### Calculated values of energy above the bulk, band gap and density of states near the Fermi level for sheets that contain germanium

We calculated the energy above the bulk, band gap and density of states near the Fermi level of 10 sheets that contain germanium with rev-vdW-DF2 as implemented in VASP 6.6.1, and the values are collected in the table.

| crystal | form | energy above the bulk (J/m²) | band gap (eV) | DOS within 0.2 eV of the Fermi level (states/eV per atom) |
|---|---|---|---|---|
| Ga2GePbTe2 | 2 layers | 0.26 | 0.000 | 0.08 |
| GeSnSe4 | 2 layers | 0.32 | 0.000 | 0.21 |
| GeSe2 | single layer | 0.33 | 0.000 | 0.33 |
| GeTe3S | 2 layers | 0.36 | 0.000 | 0.30 |
| GaGeBiTe4 | 2 layers | 0.38 | 0.000 | 0.25 |
| Ge2PbC3 | single layer | 0.44 | 0.000 | 0.17 |
| GeTeSe | 4 layers | 0.44 | 0.000 | 0.71 |
| GeSnPbTe4 | 2 layers | 0.46 | 0.000 | 0.58 |
| VInGeC | single layer | 0.51 | 0.000 | 0.48 |
| VGe2As | single layer | 0.65 | 0.000 | 0.41 |

The energy above the bulk was highest for VGe2As (0.65 J/m²) and lowest for Ga2GePbTe2 (0.26 J/m²). A tendency was seen for the energy above the bulk to be higher in crystals with a higher density of states near the Fermi level. The trend was broken by GeSe2 and Ge2PbC3: although the density of states near the Fermi level was higher for GeSe2 (0.33 states/eV per atom) than for Ge2PbC3 (0.17 states/eV per atom), the energy above the bulk of GeSe2 was lower, at 0.33 J/m² against 0.44 J/m².